## Minimum direct gap, minimum optical phonon frequency, maximum zone-centre phonon frequency without LO shift and electronic permittivity of crystals of two elements

We calculated the minimum direct gap, minimum optical phonon frequency, maximum zone-centre phonon frequency without LO shift and electronic permittivity of 12 crystals of two elements with r2SCAN+D4, using the unnamed code. The results are listed below.

```
crystal,structure,minimum direct gap (eV),min. optical phonon at Γ (cm⁻¹),"max. phonon at Γ, no LO shift (cm⁻¹)",electronic relative permittivity
In2Te5,I4/m,1.31,45.7,193.66,12.0
SiC,wurtzite,4.49,270.6,851.87,6.6
CdS,wurtzite,1.66,41.2,300.07,5.4
GaN,wurtzite,2.42,142.5,705.85,5.4
Li3N,P6/mmm,1.72,-45.9,691.00,5.1
AcI3,P6_3/m,3.31,52.2,113.95,4.6
La2O3,P-3m1,4.34,103.6,444.72,4.5
BN,wurtzite,9.03,487.9,1149.21,4.5
Ga2O3,C2/m,3.13,111.7,769.57,3.8
MgO,wurtzite,4.25,198.9,542.35,2.8
Li2O,antifluorite,6.27,466.0,550.99,2.7
CdF2,fluorite,4.32,228.2,316.08,2.6
```

Crystals with a higher minimum optical phonon frequency mostly have a larger minimum direct gap as well. The tendency does not hold for In2Te5 and Li3N. Although In2Te5 has a higher minimum optical phonon frequency (45.7 cm⁻¹ against -45.9 cm⁻¹), its minimum direct gap of 1.31 eV is smaller than the 1.72 eV of Li3N. The minimum direct gap ranges from 1.31 eV for In2Te5 to 9.03 eV for BN. Negative values in the phonon table mark imaginary frequencies. Such a frequency shows that the structure, as given, is not stable.